Results: minimum direct gap and volume per atom for crystals of space group Pm

The table below lists the minimum direct gap and volume per atom of 9 crystals of space group Pm, which I calculated with PBE in VASP.

| crystal | minimum direct gap (eV) | volume per atom (Å³) |
|---|---|---|
| In3BP4 | 0.177 | 22.2 |
| Hg3PbTe2Se2 | 0.261 | 35.9 |
| Si3Ge5 | 0.274 | 22.6 |
| Si11Ge5 | 0.379 | 21.3 |
| Y4Sc2AlInN8 | 0.682 | 12.9 |
| Zn8Te3Se2S3 | 0.838 | 24.4 |
| Y3Sc2In3N8 | 1.374 | 16.4 |
| ZrSi2N4 | 2.256 | 12.4 |
| ZrTi2Pb3O9 | 2.336 | 14.4 |

Hg3PbTe2Se2 has the largest volume per atom in the table, 35.9 Å³, and ZrSi2N4 has the smallest volume per atom, 12.4 Å³. On the whole, the minimum direct gap is smaller where the volume per atom is larger. An exception is Zn8Te3Se2S3: its volume per atom is larger than that of In3BP4 (24.4 Å³ against 22.2 Å³), yet its minimum direct gap is larger (0.838 eV against 0.177 eV).